Using VASP 6.6.1 with RPBE, we computed the mean nearest-neighbour distance and density of states near the Fermi level of 13 crystals that contain carbon. The table gives the values.

| crystal | structure | mean nearest-neighbour distance (Å) | DOS within 0.2 eV of the Fermi level (states/eV per atom) |
|---|---|---|---|
| W3MoC4 | Amm2 | 2.21 | 0.17 |
| Ta2C | CdI2 type | 2.21 | 0.24 |
| Ta3WC2 | P3m1 | 2.18 | 0.31 |
| Ta3MoC2 | P3m1 | 2.18 | 0.32 |
| Nb2W2CN | P4mm | 2.18 | 0.36 |
| TaVC | P3m1 | 2.11 | 0.38 |
| Nb4Si2CN | P-3m1 | 2.34 | 0.42 |
| Nb4Al2CN | P-3m1 | 2.37 | 0.42 |
| TaMoC2 | R-3m | 2.22 | 0.46 |
| Y2CN | R-3m | 2.50 | 0.70 |
| TiMoC | R3m | 2.12 | 0.74 |
| VWCS | R3m | 2.20 | 0.76 |
| TiTaC | P3m1 | 2.17 | 1.00 |

The density of states near the Fermi level ranged from 0.17 states/eV per atom for W3MoC4 to 1.00 states/eV per atom for TiTaC. In this table, the mean nearest-neighbour distance and the density of states near the Fermi level showed no clear relation to each other. A similar mean nearest-neighbour distance did not mean a similar density of states near the Fermi level: Ta2C had 2.21 Å and 0.24 states/eV per atom, VWCS had 2.20 Å and 0.76 states/eV per atom.